This memo covers 7 point defects in crystals that contain antimony. For each one the table gives the outward shift of the neighbours, maximum shift of a host atom and defect formation energy, calculated with PBEsol in Quantum ESPRESSO.

```
crystal   crystal structure                                               defect  mean outward shift of neighbours (Å)  max. shift of a host atom (Å)  defect formation energy (eV)
In5SbP4                 I-4           In vacancy (next to 4 P), cell of 29 atoms                                -0.241                           0.24                         4.051
Cs2SbCl6           I4_1/amd           Cl vacancy (site 3 of 4), cell of 35 atoms                                -0.189                           0.31                         1.014
Ga2SbP                 P3m1  Ga vacancy (next to 3 P and 1 Sb), cell of 35 atoms                                -0.188                           0.52                         2.120
In4SbP3               I-42m                   P-on-Sb antisite, cell of 32 atoms                                -0.178                           0.18                        -0.324
NbFeSb         half-Heusler                  Nb-on-Sb antisite, cell of 24 atoms                                -0.095                           0.10                         2.627
InPd2Sb              P4/mmm                         Sb vacancy, cell of 31 atoms                                 0.022                           0.18                         0.702
LiSbSe2                R-3m                         Sb vacancy, cell of 27 atoms                                 0.099                           0.15                         1.844
```

Of all entries, the Sb vacancy in LiSbSe2 shows the largest outward shift of the neighbours (0.099 Å), while the In vacancy in In5SbP4 shows the smallest outward shift of the neighbours (-0.241 Å). Maximum shift of a host atom and outward shift of the neighbours broadly move in opposite directions. Most crystals with a larger maximum shift of a host atom have a smaller outward shift of the neighbours. I find that the Ga vacancy in Ga2SbP and the In vacancy in In5SbP4 break the tendency. The Ga vacancy in Ga2SbP has the larger maximum shift of a host atom (0.52 Å to 0.24 Å), while its outward shift of the neighbours, -0.188 Å, is larger than that of the In vacancy in In5SbP4, -0.241 Å. Averaged over the 3 crystals that contain phosphorus, the outward shift of the neighbours is -0.202 Å, against -0.041 Å for the rest.

The defect energies apply to neutral defects and to atoms exchanged with the pure elements.